### Table of formation energy and volume per atom: crystals that contain zirconium

For this sheet I ran SevenNet-0 calculations in SevenNet on 8 crystals that contain zirconium. The table gives the resulting formation energy and volume per atom. Calculations of this kind do not show whether all of these crystals can be made, and some exist only on paper.

```
crystal,formation energy (eV/atom),volume per atom (Å³)
Zr3HfS8 (P-4m2),-1.3902,20.697
ZrHfO4 (Pmc2_1),-3.3366,21.525
ZrHfSO3 (Amm2),-2.8611,15.072
Zr3TiO8 (Amm2),-3.2144,11.386
Zr3TiSi4 (Pm),-0.8895,17.140
ZrHfSi2O8 (Pm),-2.9696,11.046
Sr2ZrHfO6 (P4/mmm),-3.3097,14.499
Zr2SiGeO8 (I-4),-2.7866,10.495
```

Knowing the formation energy of a crystal in this table tells me little about its volume per atom. I find the highest formation energy for Zr3TiSi4 (−0.8895 eV/atom) and the lowest for ZrHfO4 (−3.3366 eV/atom). For ZrHfO4 the formation energy is −3.3366 eV/atom, for Sr2ZrHfO6 it is −3.3097 eV/atom, nearly the same value. The volume per atom, in contrast, is 21.525 Å³ for ZrHfO4 and 14.499 Å³ for Sr2ZrHfO6.